### Calculated mean nearest-neighbour distance and density of crystals that contain lead

For this exercise we take 16 crystals that contain lead and tabulate their mean nearest-neighbour distance and density, values that were calculated with PBEsol using GPAW 26.7.0.

| crystal | structure | mean nearest-neighbour distance (Å) | density (g/cm³) |
|---|---|---|---|
| Si20Ge2SnPb | P1 | 2.3794 | 3.3 |
| Si5Ge6Pb | P-4m2 | 2.4376 | 4.8 |
| Si5Ge3PbC3 | Pm | 2.0698 | 5.1 |
| Si2Ge3Pb | I-4m2 | 2.4729 | 5.5 |
| BePbSeS | Pmm2 | 2.3521 | 5.7 |
| PbTiO3 | I4/m | 1.9158 | 7.0 |
| BaTi2PbO6 | P4/mmm | 2.1322 | 7.2 |
| Ba2TiPbO6 | P4/mmm | 2.1784 | 7.4 |
| Ga3Pb2S2 | R-3m | 2.8021 | 7.5 |
| NaHfNbPbO6 | F-43m | 2.1583 | 7.5 |
| CaPb2BiAs | P3m1 | 3.0590 | 7.8 |
| Pb2SeS | C2/m | 2.9769 | 8.1 |
| Pb2TeSe | R-3m | 3.0966 | 8.4 |
| Pb3TeSe2 | P2_1/m | 3.0774 | 8.4 |
| Cu3Pb | P-6m2 | 2.5187 | 9.6 |
| InPb | CsCl type | 3.3009 | 9.7 |

As a rule, though not without exceptions, a larger mean nearest-neighbour distance goes together with a higher density in this table. A case that runs against it is Si20Ge2SnPb, whose mean nearest-neighbour distance of 2.3794 Å exceeds the 1.9158 Å of PbTiO3, while its density of 3.3 g/cm³ is lower than the value for PbTiO3, 7.0 g/cm³. Compare Si2Ge3Pb and Cu3Pb. Their mean nearest-neighbour distance is almost equal (2.4729 Å and 2.5187 Å), while the density is 5.5 g/cm³ for the first and 9.6 g/cm³ for the second. The mean nearest-neighbour distance is largest for InPb, at 3.3009 Å, and smallest for PbTiO3, at 1.9158 Å.